For 11 crystals of four elements, the table gives the net spin moments per atom as we calculate them with LDA, using GPAW. The crystal structures come from an earlier relaxation with PBEsol. The column of mean atomic masses needs no calculation, since the formula fixes it.

<table>
<tr><th>crystal</th><th>mean atomic mass (u)</th><th>net moment per atom (μB)</th></tr>
<tr><td>HfTi2VO8 (P2)</td><td>38</td><td>0.1</td></tr>
<tr><td>TaNbV2O8 (Pmm2)</td><td>42</td><td>0.3</td></tr>
<tr><td>InCuSn2O6 (Pmm2)</td><td>51</td><td>0.0</td></tr>
<tr><td>MnFeCo3Ni3 (P4mm)</td><td>58</td><td>1.2</td></tr>
<tr><td>Lu2YTiO6 (R32)</td><td>58</td><td>0.1</td></tr>
<tr><td>V2NiPtSi2 (R3m)</td><td>69</td><td>0.3</td></tr>
<tr><td>MnCoNiPd (Pmm2)</td><td>70</td><td>1.4</td></tr>
<tr><td>MnInCdCu (P4mm)</td><td>86</td><td>0.8</td></tr>
<tr><td>Mn2CuBiSe4 (Cm)</td><td>87</td><td>0.0</td></tr>
<tr><td>MnAg2GeTe4 (I-42m)</td><td>107</td><td>0.6</td></tr>
<tr><td>CaMgMn2Bi4 (Pmm2)</td><td>126</td><td>0.0</td></tr>
</table>

With almost equal mean atomic mass, 86 u for MnInCdCu and 87 u for Mn2CuBiSe4, the two crystals still differ clearly in net spin moment per atom (0.8 μB and 0.0 μB). We find no clear link between mean atomic mass and net spin moment per atom here.